# Computed values of density, bulk modulus, transverse speed of sound and Poisson's ratio for crystals that contain nickel

This table holds calculated density, bulk modulus, transverse speed of sound and Poisson's ratio for 8 crystals that contain nickel. I ran the calculations in UPET 0.3.1 at the PET-OMat-S level.

```
crystal,structure,density (g/cm³),bulk modulus (GPa),transverse speed of sound (km/s),Poisson's ratio
NiCuAuSn,Pmm2,11.61,117.04,1.53,0.393
Ni3Ag4Ir,R3m,11.30,144.78,2.09,0.347
Ni3Pt5Si6Ge2,Pm,10.42,158.26,2.36,0.337
Ta3NiSi4,Pm,10.07,176.45,2.54,0.335
MnNi5PtRu,Immm,10.99,185.17,2.77,0.302
MnNi6Sn,Fm-3m,9.00,166.54,2.90,0.302
Co7Ni,Pmm2,9.06,155.37,3.24,0.246
Mn4Al5Ni,P4/mmm,5.28,143.77,3.99,0.255
```

The density ranges from 5.28 g/cm³ for Mn4Al5Ni to 11.61 g/cm³ for NiCuAuSn. I find that a higher transverse speed of sound usually goes with a lower density here. I note MnNi5PtRu and Ni3Pt5Si6Ge2 as one departure from the rule. The transverse speed of sound of MnNi5PtRu (2.77 km/s) is higher than that of Ni3Pt5Si6Ge2 (2.36 km/s), and still its density, 10.99 g/cm³, is higher than 10.42 g/cm³.